For 7 crystals that contain selenium, we calculated the elastic constant C33, volume per atom and shear modulus with PET-OMAD-S, using UPET. The results are collected in the table below.

```
crystal      structure  C33 (GPa)  volume per atom (Å³)  shear modulus (GPa)
Ge4PbTe2Se3        R3m       42.0                24.738                11.54
SnPb2SeS2        P-3m1       70.0                25.855                25.02
Cd5PbSe6         P-3m1       93.0                23.267                27.28
ZnHgSe2           P3m1      101.1                25.433                19.10
MgCdTeSe        P4/mmm      111.2                24.091                28.96
Mg2Cd6Se5S3        R3m      111.8                20.818                34.14
Be3CdSe2S2        P3m1      171.8                17.957                37.86
```

As a rule, the shear modulus tends to be higher where the elastic constant C33 is higher. An example that does not fit is ZnHgSe2, whose elastic constant C33 (101.1 GPa) is higher than that of SnPb2SeS2 (70.0 GPa), although its shear modulus (19.10 GPa) is lower than that of SnPb2SeS2 (25.02 GPa). The elastic constant C33 ranges from 42.0 GPa for Ge4PbTe2Se3 to 171.8 GPa for Be3CdSe2S2.